### Electronic permittivity and band gap of crystals that contain aluminium

Table of electronic permittivity and band gap for 7 crystals that contain aluminium. The calculations were done in the unnamed plane-wave code with r2SCAN. Before these calculations, all structures had been relaxed with PBEsol. For the mean atomic mass, the formula is all we need, so it isn't a result of the calculations.

| crystal | electronic relative permittivity | band gap (eV) | mean atomic mass (u) |
|---|---|---|---|
| ScAlN2 (C2/m) | 7.09 | 1.2 | 25.0 |
| ScAlN2 (R-3m) | 7.10 | 1.2 | 25.0 |
| YAlGaN3 (P3m1) | 5.93 | 2.2 | 37.9 |
| AlInO3 (P6_3/mmc) | 3.64 | 3.0 | 38.0 |
| ScAl2Ga3N6 (P3m1) | 5.20 | 3.1 | 32.7 |
| GaAlN2 (P3m1) | 4.77 | 3.2 | 31.2 |
| AlB2N3 (P3m1) | 4.64 | 4.2 | 15.1 |

On average, the band gap is 1.8 eV for the 3 crystals that contain scandium and 3.2 eV for the others. Roughly speaking, band gap runs against electronic permittivity: a higher electronic permittivity mostly goes with a smaller band gap. Not every pair follows it. For GaAlN2 the electronic permittivity is 4.77 and for AlInO3 it is 3.64, but the band gap of GaAlN2 (3.2 eV) is larger than that of AlInO3 (3.0 eV).